The following data cover 12 point defects in crystals that contain tellurium. For each crystal they give the maximum gap near the Fermi level and substitution energy, calculated with PBE+D3(BJ) in VASP.

```
crystal      crystal structure                                                                defect  max. gap near the Fermi level (eV)  substitution energy (eV)
WMoTe4                   P-6m2                                            Nb-doped, cell of 24 atoms                               0.444                    -0.459
Ga4TeSe3                  P3m1                                            Cl-doped, cell of 32 atoms                               0.326                    -0.223
Sb2Te2S                     P1                                            Bi-doped, cell of 30 atoms                               0.217                    -0.208
Sb2TeSeS                   R3m                                            Sn-doped, cell of 35 atoms                               0.488                    -0.168
BiSbTe2S                   R3m                                            Cd-doped, cell of 35 atoms                               0.231                     0.159
W2TeS3                  Pmn2_1                                             P-doped, cell of 24 atoms                               0.509                     0.317
TeI                          –                                     Se-doped, sheet, cell of 32 atoms                               0.513                     1.199
Bi2TeSe2                  R-3m                                            Sb-doped, cell of 35 atoms                               0.617                     1.256
Al3Tl3TeSe5                 Cm                                            Ge-doped, cell of 36 atoms                               0.390                     1.271
W3MoTe8                   Pmm2                                            Bi-doped, cell of 24 atoms                               0.498                     1.399
Mo2TeSe3                  P3m1  Sb-doped, −1.5% biaxial strain in the (0001) plane, cell of 24 atoms                               0.222                     1.771
W4Te3Se5                  P3m1                                            Sb-doped, cell of 36 atoms                               0.389                     3.582
```

Within this table, the substitution energy and the maximum gap near the Fermi level show no evident correlation. The defect energies assume exchange of atoms with the pure elements. The defects themselves are neutral.